### Table of surface energy and mean nearest-neighbour distance for films that contain gold

This data set lists the surface energy and mean nearest-neighbour distance of 17 films that contain gold, all calculated with PET-OMat-S in UPET 0.3.1.

\begin{tabular}{lrrrr}
\hline
crystal & crystal structure & film & surface energy (J/m²) & mean nearest-neighbour distance (Å) \\
\hline
Li2AuSn(110) & F-43m & 4.6 Å & 0.58 & 2.685 \\
Hf4ZnAu(100) & C2/m & 22.7 Å & 2.15 & 2.913 \\
NaCdAu2Ge2(100) & Imm2 & 4.3 Å & 0.46 & 2.660 \\
AlAuTe2(11-20) & P3m1 & 4.4 Å & -0.01 & 2.606 \\
Cu3AuSn4(010) & C2/m & 8.5 Å & 0.74 & 2.630 \\
AgAu(11-20) & R-3m & 4.4 Å & 0.88 & 2.849 \\
Al5Cu4Au(010) & Cm & 4.1 Å & 1.10 & 2.517 \\
NiAuSb2(11-20) & P-3m1 & 4.2 Å & 0.56 & 2.538 \\
CoAuSi2(100) & Pmn2\_1 & 5.3 Å & 1.18 & 2.283 \\
NiAuSn(001) & I4/mmm & 6.3 Å & 0.53 & 2.683 \\
MgAu(110) & CsCl type & 9.2 Å & 0.80 & 2.821 \\
Cu3AuO2(0001) & R-3m & 8.7 Å & 0.51 & 1.903 \\
InAuTeSe(11-20) & R3m & 6.8 Å & 0.16 & 2.618 \\
Li2GaAu(110) & F-43m & 8.7 Å & 0.76 & 2.634 \\
CuAuSn2(010) & Imm2 & 5.3 Å & 0.83 & 2.676 \\
Ag8Au(110) & I4/mmm & 6.1 Å & 0.82 & 2.902 \\
LaAu(010) & Cmcm & 17.0 Å & 0.55 & 3.131 \\
\hline
\end{tabular}

The mean nearest-neighbour distances do not follow the surface energies in any clear way across this set. The surface energy ranges from -0.01 J/m² for AlAuTe2(11-20) up to 2.15 J/m² for Hf4ZnAu(100). NiAuSb2(11-20) and LaAu(010) have nearly the same surface energy, 0.56 J/m² and 0.55 J/m², but clearly different mean nearest-neighbour distances, 2.538 Å and 3.131 Å.